Properties of crystals of space group R-3m: elastic constant C12 and longitudinal speed of sound

The table below gives the elastic constant C12 and longitudinal speed of sound of 10 crystals of space group R-3m, all calculated with MACE-MPA-0+D3(BJ) in MACE 0.3.16.

```
crystal      C12 (GPa)  longitudinal speed of sound (km/s)
KBiS2             23.3                               3.834
Cs2ZnS2O6         64.3                               4.003
YSc2In2N5        117.8                               7.051
Zn2Al3GaO8       130.4                               8.048
Si5PbN8          133.8                               9.145
Zn3CdO4          134.8                               5.923
Y2AlGa2N5        140.2                               7.068
Al2AsCNO         144.2                               7.991
Si4BiSb3O14      183.9                               7.342
SiC5N8           379.9                              11.869
```

No crystal in the table exceeds the elastic constant C12 of SiC5N8, which is 379.9 GPa, and none falls below that of KBiS2, which is 23.3 GPa. A higher longitudinal speed of sound generally goes with a higher elastic constant C12 in this table, with some exceptions. The tendency does not hold for Zn2Al3GaO8 and Y2AlGa2N5. With a longitudinal speed of sound of 8.048 km/s, Zn2Al3GaO8 exceeds Y2AlGa2N5 (7.068 km/s), while its elastic constant C12 of 130.4 GPa is lower than the 140.2 GPa of Y2AlGa2N5. Another exception concerns Si5PbN8 and Si4BiSb3O14. Of the two, Si5PbN8 has the higher longitudinal speed of sound, 9.145 km/s as opposed to 7.342 km/s, whereas its elastic constant C12 is lower: 133.8 GPa for Si5PbN8 and 183.9 GPa for Si4BiSb3O14. A mean elastic constant C12 of 232.5 GPa is found for the 3 crystals that contain silicon, and one of 107.9 GPa for the remainder.